# Defect formation energy, density of states near the Fermi level and maximum shift of a host atom of point defects in crystals that contain hafnium

Table of defect formation energy, density of states near the Fermi level and maximum shift of a host atom for 11 point defects in crystals that contain hafnium. The calculations were done in the unnamed code with PBE.

```
crystal,crystal structure,defect,defect formation energy (eV),DOS within 0.4 eV of the Fermi level (states/eV per atom),max. shift of a host atom (Å)
ZrHf3N4,Imm2,"C interstitial, cell of 41 atoms",4.2,0.247,1.51
Hf2Te3S3,–,"Hf vacancy (site 1 of 2), sheet, cell of 31 atoms",4.1,0.161,0.48
Ba3HfPb2O9,P4/mmm,"Hf-on-Ba antisite (site 2 of 2), cell of 30 atoms",3.9,0.110,0.53
HfCoNiSi2,I-4m2,"Hf vacancy, cell of 24 atoms",3.6,0.668,0.07
HfSi,Pnma,"Hf vacancy, cell of 31 atoms",3.4,0.366,0.11
HfAl2,P6_3/mmc,"Hf-on-Al antisite (site 1 of 2), cell of 36 atoms",3.1,0.490,0.07
Zr2HfTiSi4,Pm,"Si vacancy (site 1 of 4), cell of 31 atoms",2.6,0.481,0.11
Hf2Si2PI,P4mm,"I vacancy, cell of 23 atoms",2.4,0.364,0.07
YZr2Hf,P3m1,"Zr vacancy (site 2 of 6), cell of 47 atoms",2.3,1.162,0.16
ZrHf,WC type,"Zr vacancy, cell of 35 atoms",2.1,1.026,0.04
Hf3CN2,I4/mmm,"O interstitial, cell of 31 atoms",0.4,0.213,0.29
```

There is a general tendency for a higher density of states near the Fermi level to come with a smaller maximum shift of a host atom. Compare the Zr vacancy in YZr2Hf with the I vacancy in Hf2Si2PI: density of states near the Fermi level is 1.162 states/eV per atom and 0.364 states/eV per atom, maximum shift of a host atom is 0.16 Å and 0.07 Å. So the Zr vacancy in YZr2Hf has the higher density of states near the Fermi level but the larger maximum shift of a host atom. Likewise for the C interstitial in ZrHf3N4 and the Hf vacancy in Hf2Te3S3: with 0.247 states/eV per atom against 0.161 states/eV per atom, the C interstitial in ZrHf3N4 has the higher density of states near the Fermi level, yet the C interstitial in ZrHf3N4 is the one whose maximum shift of a host atom is larger (1.51 Å vs. 0.48 Å). Of all crystals in the table, the C interstitial in ZrHf3N4 has the largest maximum shift of a host atom (1.51 Å) and the Zr vacancy in ZrHf the smallest maximum shift of a host atom (0.04 Å). We treat the defects as neutral and give their energies for exchange of atoms with the pure elements.